For 8 films that contain oxygen, the electron affinity, ionisation energy and minimum direct gap were calculated with r2SCAN using the unnamed plane-wave code, and the results are given in the table.

```
crystal,crystal structure,film,electron affinity (eV),ionisation energy (eV),minimum direct gap (eV)
GaCuO2(11-20),R-3m,8.9 Å,3.7,4.7,1.0
Ba4P2O(110),Cmce,6.5 Å,1.5,2.5,1.1
BaSrO2(11-20),R-3m,7.6 Å,0.8,3.0,2.2
MgZn2O3(010),Imm2,4.9 Å,3.7,6.0,2.6
BaO2(001),I4/mmm,10.3 Å,1.8,4.6,2.8
TiO2(101),I4_1/amd,3.5 Å,4.6,8.2,3.8
HfO2(001),rutile,19.4 Å,1.6,6.0,4.3
BeO(110),P4_2/mnm,14.7 Å,1.3,7.4,6.1
```

A broad positive relation between ionisation energy and minimum direct gap is seen: the crystals with a higher ionisation energy mostly show a larger minimum direct gap. Counter to the trend, GaCuO2(11-20) shows a minimum direct gap of 1.0 eV, which is smaller than the 2.2 eV found for BaSrO2(11-20), even though GaCuO2(11-20) has the higher ionisation energy (4.7 eV against 3.0 eV).